The table below gives the ionisation energy, electron affinity and minimum direct gap of 10 films that contain lead, calculated with HSE06@PBE in GPAW. The structures used here had already been relaxed with another method, PBEsol.

```
crystal         crystal structure                     film  ionisation energy (eV)  electron affinity (eV)  minimum direct gap (eV)
PbF2(111)                fluorite                   13.6 Å                     7.6                   2.000                    5.718
PbClF(100)                 P4/nmm                   10.2 Å                     7.1                   2.570                    4.631
PbBrF(100)                 P4/nmm                    8.3 Å                     7.1                   2.831                    4.327
PbCl2(100)                   Pnma                    7.5 Å                     6.4                   2.642                    3.759
CdPbSeS(11-20)                R3m                    8.0 Å                     5.4                   3.174                    2.606
CaPbTe2(11-20)                  –   9 Å, Te at the surface                     4.9                   2.968                    2.227
PbS(001)                rock salt                    5.9 Å                     4.7                   2.589                    2.113
Pb6SeS5(010)                 C2/m                   12.6 Å                     4.8                   3.366                    1.446
BaPbTe2(110)                    –  10 Å, Pb at the surface                     5.6                   4.364                    1.308
PbSnS2(10-10)                R-3m                    8.3 Å                     4.8                   3.916                    0.915
```

- If we sort the table by ionisation energy, PbF2(111) comes out on top with 7.6 eV and PbS(001) at the bottom with 4.7 eV.
- As a rule, the crystals with a larger minimum direct gap also have a higher ionisation energy, though the rule is not strict.
- The tendency does not hold everywhere. Take CaPbTe2(11-20) and BaPbTe2(110): CaPbTe2(11-20) has the larger minimum direct gap, 2.227 eV against 1.308 eV, but its ionisation energy of 4.9 eV is lower than the 5.6 eV of BaPbTe2(110).
- It helps to group the crystals. Those that contain fluorine, 3 in all, have a mean ionisation energy of 7.3 eV, while the others come to 5.2 eV.